Point defects in crystals that contain sodium: outward shift of the neighbours, defect formation energy and maximum shift of a host atom

The table below covers 8 point defects in crystals that contain sodium and gives the outward shift of the neighbours, defect formation energy and maximum shift of a host atom of each. MACE-MPA-0 calculations in MACE 0.3.16 supply every value.

```
crystal    crystal structure                                               defect  mean outward shift of neighbours (Å)  defect formation energy (eV)  max. shift of a host atom (Å)
Na3SbO3                I-43m                         Sb vacancy, cell of 27 atoms                                 0.366                          7.06                            0.4
Na2Te           antifluorite                  Na-on-Te antisite, cell of 24 atoms                                 0.265                          5.49                            0.3
NaLiAg2O2               C2/c                  Ag-on-Na antisite, cell of 24 atoms                                −0.067                          1.60                            0.1
Na2SO4                  Cmcm           Na vacancy (6-fold site), cell of 27 atoms                                 0.091                          4.13                            0.5
Na3InO2                 Pmmm  O vacancy (next to 2 In and 4 Na), cell of 23 atoms                                 0.080                          1.88                            0.1
NaTi2BiO6                 R3                         Bi vacancy, cell of 39 atoms                                 0.127                          5.03                            0.4
NaLiBrCl                 R3m                         Br vacancy, cell of 27 atoms                                 0.251                          3.01                            0.4
NaInSO                  Pmm2                  In-on-Na antisite, cell of 32 atoms                                −0.136                          1.50                            0.1
```

- The defect formation energy ranges from 1.50 eV for the In-on-Na antisite in NaInSO to 7.06 eV for the Sb vacancy in Na3SbO3.
- The outward shift of the neighbours and the defect formation energy tend to rise together: a larger outward shift of the neighbours usually comes with a higher defect formation energy.
- The tendency does not hold for the Br vacancy in NaLiBrCl and the Na vacancy in Na2SO4. Although the Br vacancy in NaLiBrCl has a larger outward shift of the neighbours (0.251 Å, against 0.091 Å for the Na vacancy in Na2SO4), its defect formation energy of 3.01 eV is lower than the 4.13 eV of the Na vacancy in Na2SO4.

Neutral defects only: the energies count atoms as exchanged with the pure elements.